Entries: 7 crystals with the rock-salt structure. Columns: bulk modulus, degree of spin polarisation near the Fermi level and maximum atomic spin moment, as calculated with PBE in VASP 6.6.1.

| crystal | bulk modulus (GPa) | degree of spin polarisation (%) | max. spin moment of an atom (μB) |
|---|---|---|---|
| CrTe | 60.0 | 91 | 3.731 |
| NdSe | 63.9 | 87 | 3.246 |
| NdS | 67.8 | 85 | 3.201 |
| ErS | 68.3 | 94 | 2.311 |
| PrN | 118.5 | 94 | 1.763 |
| CoH | 209.7 | 57 | 1.220 |
| CrC | 235.8 | 53 | 1.502 |

The bulk modulus is highest for CrC and lowest for CrTe, at 235.8 GPa and 60.0 GPa. The bulk modulus tends to fall as the maximum atomic spin moment rises, with some exceptions. Not every pair follows this. For CrC the maximum atomic spin moment is 1.502 μB, for CoH it is 1.220 μB, yet the bulk modulus of CrC, at 235.8 GPa, is higher than the 209.7 GPa of CoH.